# Crystals of four elements: effective electron mass, band gap and effective hole mass

The table lists the effective electron mass, band gap and effective hole mass of 6 crystals of four elements, calculated with HSEsol in the unnamed code. Structures come from an earlier relaxation with HSE06. The mean atomic mass is not a calculated result but follows from the formula.

```
crystal      structure  electron mass (mₑ)  band gap (eV)  mean atomic mass (u)  hole mass (mₑ)
Zn2GeSnAs4         I-4                0.04           0.75                  77.7            0.10
MgSn2Pb2Se5       Imm2                0.18           0.36                 107.1            0.20
Al3GaAs2P2         P-1                0.27           1.01                  45.3            0.21
AlGa3As2P2         P-1                0.24           1.03                  56.0            0.24
Al5Ga3As4P4         Cm                0.25           1.05                  48.0            0.24
Mg2InCuS4        I-42m                0.22           2.38                  44.4            0.67
```

Of all the entries, Mg2InCuS4 has the largest effective hole mass, at 0.67 mₑ. The smallest effective hole mass, 0.10 mₑ, is found for Zn2GeSnAs4. As a tendency, a larger band gap goes with a larger effective hole mass. Compare Zn2GeSnAs4 with MgSn2Pb2Se5: the band gap is 0.75 eV against 0.36 eV, so larger for Zn2GeSnAs4, while the effective hole mass of Zn2GeSnAs4 is smaller, 0.10 mₑ against 0.20 mₑ.